For 18 crystals that contain aluminium, the table gives the effective hole masses as calculated with MS2 in GPAW. We relax the crystal structures with PBEsol before these calculations. The column for mean atomic mass comes from the formula alone.

| crystal | hole mass (mₑ) | mean atomic mass (u) |
|---|---|---|
| Al3GaO6 (R3) | 1.8 | 24.67 |
| Al6TeO12 (R-3) | 1.1 | 25.34 |
| Ga3AlAs4 (Pmm2) | 0.2 | 66.98 |
| Al4SbAs3 (Cm) | 0.3 | 56.81 |
| AlB3N4 (P-43m) | 0.7 | 14.43 |
| LiAlF4 (Cmmm) | 3.3 | 18.32 |
| AlGaIn2O6 (R3) | 1.9 | 42.23 |
| Al2GaInSbAsP2 (Pm) | 0.2 | 62.14 |
| Al2B2PN3 (Pm) | 0.4 | 18.57 |
| GaAlN2 (P3m1) | 0.6 | 31.18 |
| Al8As7P (Pmm2) | 0.3 | 48.21 |
| Al3AsP2 (Cm) | 0.4 | 36.30 |
| GaAlSb2 (P3m1) | 0.1 | 85.06 |
| MgZnAl4O8 (F-43m) | 1.1 | 23.26 |
| Al5InAs6 (P3m1) | 0.3 | 58.27 |
| YAlN2 (P3m1) | 2.0 | 35.98 |
| YScAlN3 (P3m1) | 0.4 | 33.81 |
| Al4SbAs2P (Pm) | 0.3 | 51.31 |

The table places LiAlF4 at one end of the effective hole mass range, with 3.3 mₑ, and GaAlSb2 at the other, with 0.1 mₑ. Crystals with a larger effective hole mass mostly have a lower mean atomic mass. Compare AlGaIn2O6 with Al2B2PN3: AlGaIn2O6 has the larger effective hole mass, 1.9 mₑ against 0.4 mₑ, while its mean atomic mass of 42.23 u is higher than the 18.57 u of Al2B2PN3.